**Crystals of space group Cm, calculated mean nearest-neighbour distance and formation energy**

The table below lists the mean nearest-neighbour distance and formation energy of 7 crystals of space group Cm, as calculated with PBEsol in the unnamed code. The values of the mean atomic mass follow directly from the chemical formula and are not calculated results.

```
crystal     mean nearest-neighbour distance (Å)  formation energy (eV/atom)  mean atomic mass (u)
Ti3NbO8                                  1.8721                     -2.9862                  30.4
MgZn3CdO5                                1.9866                     -1.5979                  41.3
Al4CoPd4                                 2.5009                     -0.6770                  65.8
In5Sb2AsP2                               2.6149                     -0.1245                  95.4
MgCd3HgSe5                               2.6090                     -0.6199                  95.7
Nb3Co6AgW3                               2.4520                      0.0077                  99.4
Ta2As3P                                  2.5647                     -0.5729                 102.9
```

For most entries, a higher mean atomic mass is accompanied by a higher formation energy. An exception is found in MgCd3HgSe5 and In5Sb2AsP2: MgCd3HgSe5 has the higher mean atomic mass of the two (95.7 u against 95.4 u), yet its formation energy is lower than that of In5Sb2AsP2 (-0.6199 eV/atom against -0.1245 eV/atom). The formation energy ranges from -2.9862 eV/atom for Ti3NbO8 to 0.0077 eV/atom for Nb3Co6AgW3.